## Computed band gaps for crystals of space group P4mm

Calculations with LDA in FLEUR provided the band gaps of 8 crystals of space group P4mm, which are listed in the table below. The crystal structures used in these calculations had previously been relaxed with rev-vdW-DF2. Unlike the other columns, the mean atomic mass is obtained from the formula rather than from the calculations.

\begin{tabular}{lrr}
\hline
crystal & band gap (eV) & mean atomic mass (u) \\
\hline
ZnPbO2 & 1.56 & 76.14 \\
ZnGeO2 & 1.51 & 42.50 \\
ZnSnO2 & 1.47 & 54.02 \\
SnPb3S4 & 0.32 & 108.57 \\
Cd4SnTe4Se & 0.00 & 115.77 \\
Sb4PI & 0.00 & 107.49 \\
SnPb4Te4Se & 0.00 & 153.69 \\
HgSnS2 & 0.00 & 95.86 \\
\hline
\end{tabular}

The mean atomic mass and the band gap tend to move in opposite directions: where the mean atomic mass is higher, the band gap is mostly smaller. The trend does not hold for SnPb3S4 and HgSnS2. Although the mean atomic mass of SnPb3S4 is higher, at 108.57 u compared with 95.86 u, its band gap is larger: 0.32 eV against 0.00 eV. Averaged over the 3 crystals that contain oxygen, the band gap is 1.51 eV. For the remaining crystals the mean is 0.06 eV.